### Crystals of space group P-3m1 that contain carbon: density and mean nearest-neighbour distance

Here are 10 crystals of space group P-3m1 that contain carbon with their density and mean nearest-neighbour distance. The values come from PBE calculations run in VASP 6.6.1. The mean atomic mass column isn't a calculated result. It follows directly from the formula.

| crystal | density (g/cm³) | mean nearest-neighbour distance (Å) | mean atomic mass (u) |
|---|---|---|---|
| Hf4Al2CO | 10.23 | 2.432 | 99.5 |
| Sn2C | 5.95 | 2.413 | 83.1 |
| Hf8Al2C3N3 | 11.44 | 2.355 | 97.5 |
| HfNbC2 | 9.72 | 2.321 | 73.9 |
| Ti4Al2CN | 4.14 | 2.285 | 33.9 |
| Ta3Nb3Ru2C4 | 11.31 | 2.280 | 89.3 |
| Hf2VC3 | 10.84 | 2.228 | 74.0 |
| Nb8C7N | 7.82 | 2.225 | 52.6 |
| Nb4Cr2C3 | 7.38 | 2.103 | 56.8 |
| TiAl4C4 | 3.34 | 2.017 | 22.6 |

- As a rule, though with exceptions, the density is higher where the mean atomic mass is higher.
- This does not hold for Hf4Al2CO and Ta3Nb3Ru2C4, though: the mean atomic mass of Hf4Al2CO is higher (99.5 u compared with 89.3 u), yet its density is lower than that of Ta3Nb3Ru2C4 (10.23 g/cm³ compared with 11.31 g/cm³).
- Hf4Al2CO comes out less dense than Ta3Nb3Ru2C4 despite its heavier atoms. This follows from the volume per atom: 16.155 Å³ for Hf4Al2CO, 13.115 Å³ for Ta3Nb3Ru2C4. With density equal to mass over volume per atom, the extra room wins.
- Hf8Al2C3N3 has the highest density in the table at 11.44 g/cm³, and TiAl4C4 the lowest at 3.34 g/cm³.
- Mean density: 10.56 g/cm³ for the 4 crystals that contain hafnium, 6.66 g/cm³ for all others.